For each of 9 crystals that contain calcium, the band gap, shortest interatomic distance, volume per atom and density given in the table were obtained from PBEsol calculations carried out with the unnamed plane-wave code.

| crystal | structure | band gap (eV) | shortest distance (Å) | volume per atom (Å³) | density (g/cm³) |
|---|---|---|---|---|---|
| CaF2 | fluorite | 7.25 | 2.347 | 13.27 | 3.3 |
| CaO | NiAs type | 3.77 | 2.393 | 13.65 | 3.4 |
| CaTiO3 | cubic perovskite | 1.89 | 1.920 | 11.34 | 4.0 |
| CaSnS3 | R-3 | 1.75 | 2.546 | 23.54 | 3.6 |
| Ca2Si | Pnma | 0.14 | 2.955 | 26.57 | 2.3 |
| Ca3SiO | Imma | 0.00 | 2.336 | 20.23 | 2.7 |
| CaMnO3 | cubic perovskite | 0.00 | 1.859 | 10.28 | 4.6 |
| CaSnS3 | cubic perovskite | 0.00 | 2.473 | 24.19 | 3.5 |
| CaTiSe3 | cubic perovskite | 0.00 | 2.460 | 23.83 | 4.5 |

- On the whole, a larger shortest interatomic distance is accompanied by a larger volume per atom.
- CaF2 and Ca3SiO go against this tendency. CaF2 has the larger shortest interatomic distance of the two (2.347 Å against 2.336 Å). Yet its volume per atom is smaller: 13.27 Å³ against 20.23 Å³.
- Taking separately the 4 crystals that contain oxygen, one finds a mean shortest interatomic distance of 2.127 Å for them and of 2.556 Å for the rest.
- Although CaF2 and Ca3SiO are close in shortest interatomic distance, at 2.347 Å and 2.336 Å, their volume per atom differs markedly, being 13.27 Å³ and 20.23 Å³ respectively.